# Volume per atom, density and minimum direct gap for a set of crystals of two elements

For this exercise I calculated the volume per atom, density and minimum direct gap of 9 crystals of two elements with optB88-vdW, running CP2K, and collected the results in the table below. The formula alone fixes the mean atomic mass, so this column does not depend on the calculations.

```
crystal  structure  volume per atom (Å³)  density (g/cm³)  minimum direct gap (eV)  mean atomic mass (u)
HfO2        rutile                12.465            9.347                    4.012                    70
SnO         P4/nmm                19.604            5.705                    1.993                    67
SnO2          C2/c                16.671            5.004                    0.971                    50
Nb2O5         Pmmn                14.374            4.387                    2.826                    38
ZnF2        rutile                12.049            4.749                    3.455                    34
KF       rock salt                18.903            2.552                    6.265                    29
AlN      rock salt                 8.388            4.057                    5.602                    20
SiC3           R3m                 8.233            3.233                    3.580                    16
LiH      rock salt                 8.073            0.817                    3.350                     4
```

Crystals with a higher density mostly have a higher mean atomic mass as well. There are exceptions, such as ZnF2 and Nb2O5: ZnF2 has the higher density (4.749 g/cm³ against 4.387 g/cm³), yet its mean atomic mass is lower (34 u against 38 u). Nb2O5 is less dense than ZnF2 even though its atoms are heavier. The reason is that they take up more room: 14.374 Å³ per atom against 12.049 Å³. Since density is the mean atomic mass divided by the volume per atom, this explains it fully. The 4 crystals that contain oxygen have a mean density of 6.111 g/cm³. For the others the mean is 3.082 g/cm³. The highest density in the table belongs to HfO2 (9.347 g/cm³), the lowest to LiH (0.817 g/cm³).